Calculated mean nearest-neighbour distance and density of crystals of space group C2/m that contain aluminium

We calculated the mean nearest-neighbour distance and density for 12 crystals of space group C2/m that contain aluminium with PET-OMAD-S in UPET, and the results are listed below. The mean atomic mass is worked out from the formula, not from the calculations.

| crystal | mean atomic mass (u) | mean nearest-neighbour distance (Å) | density (g/cm³) |
|---|---|---|---|
| KYAl8 | 34.4 | 2.7231 | 2.73 |
| TiAl4 | 31.2 | 2.7866 | 3.19 |
| K4AlAgSn2 | 66.1 | 3.1425 | 3.20 |
| Na4AlAgSn2 | 58.0 | 2.9571 | 3.71 |
| Al8TeSe3O8 | 35.4 | 1.9908 | 3.82 |
| TiNbAl6 | 37.8 | 2.6954 | 4.02 |
| Sc3AlN4 | 27.2 | 2.1578 | 4.32 |
| Li4AlAgSn2 | 50.0 | 2.7537 | 4.37 |
| YSc2Al2N5 | 30.3 | 2.1241 | 4.69 |
| GaAlN2 | 31.2 | 2.0530 | 5.84 |
| TaAlO4 | 45.3 | 1.8671 | 6.38 |
| AlCu3Rh2O6 | 43.3 | 1.8722 | 6.54 |

Of all the crystals in the table, K4AlAgSn2 has the largest mean nearest-neighbour distance, 3.1425 Å, and TaAlO4 has the smallest, 1.8671 Å. Crystals with a higher density mostly have a smaller mean nearest-neighbour distance. Here is one case that does not fit: the density is 3.71 g/cm³ for Na4AlAgSn2 and 2.73 g/cm³ for KYAl8, while the mean nearest-neighbour distance is 2.9571 Å for Na4AlAgSn2 and 2.7231 Å for KYAl8, so Na4AlAgSn2 has the larger mean nearest-neighbour distance of the two.